### Calculated band gap and ionisation energy of films with (001) faces

This table holds calculated band gap and ionisation energy for 11 films with (001) faces. The method was RPBE, run in SIESTA. The geometries were not relaxed in these runs. They had been relaxed with PBE before.

```
crystal	crystal structure	film	band gap (eV)	ionisation energy (eV)
HfSiO4(001)	I4_1/a	5.3 Å	4.456	7.14
HfO2(001)	P2_1/c	5.2 Å	4.363	6.77
ScAlO3(001)	C2/m	19.2 Å	3.841	5.79
SrZrO3(001)	Pnma	8.7 Å	3.502	5.28
MoPbO4(001)	I4_1/a	6.2 Å	3.078	6.95
ScTaO4(001)	P2/c	7.7 Å	2.995	6.18
CaSe(001)	rock salt	14.9 Å	2.437	4.59
MgTi2O5(001)	Cmcm	15.2 Å	2.143	5.70
Ag2CO3(001)	P2_1/m	10.0 Å	1.184	5.83
Sc2AlN3(001)	I4/mmm	6.5 Å	0.800	2.62
Ag2Te(001)	P2_1/c	7.7 Å	0.643	4.26
```

The band gap is largest for HfSiO4(001) and smallest for Ag2Te(001). The values are 4.456 eV and 0.643 eV. Crystals with a higher ionisation energy mostly have a larger band gap as well. Check Ag2CO3(001) and SrZrO3(001) for yourself. Ag2CO3(001) has the higher ionisation energy (5.83 eV, against 5.28 eV for SrZrO3(001)), yet its band gap (1.184 eV) is smaller than that of SrZrO3(001) (3.502 eV). The ionisation energy is almost equal for ScAlO3(001) (5.79 eV) and MgTi2O5(001) (5.70 eV). The band gap is not: 3.841 eV for ScAlO3(001), 2.143 eV for MgTi2O5(001).